# Calculated lattice parameter a and effective electron mass for crystals of space group P3 that contain oxygen

Here we look at 11 crystals of space group P3 that contain oxygen. For each one, the table gives the lattice parameter a and effective electron mass as calculated with r2SCAN using VASP 6.6.1.

| crystal | a (Å) | electron mass (mₑ) |
|---|---|---|
| Si2Sb3AsO14 | 5.00 | 0.5 |
| ZrSi2GeO8 | 5.28 | 0.6 |
| Si3GeO8 | 5.06 | 0.6 |
| HfSi2GeO8 | 5.28 | 0.6 |
| Si3SnO8 | 5.19 | 0.7 |
| Si2GePbO8 | 5.21 | 0.9 |
| TiSi2GeO8 | 5.21 | 3.6 |
| KNaTeO3 | 6.05 | 1.4 |
| Ba2SrSi6N2O12 | 7.49 | 0.5 |
| HfSi2PbO8 | 5.51 | 1.3 |
| SiSn3O8 | 5.49 | 0.5 |

Looking down the column, Ba2SrSi6N2O12 has the largest lattice parameter a in the table (7.49 Å), while Si2Sb3AsO14 has the smallest (5.00 Å). Next, look at lattice parameter a against effective electron mass. Here the values do not follow any clear pattern. Look at Si3SnO8 next to TiSi2GeO8. Both have about the same lattice parameter a (5.19 Å against 5.21 Å), but the effective electron mass is 0.7 mₑ for Si3SnO8 and 3.6 mₑ for TiSi2GeO8.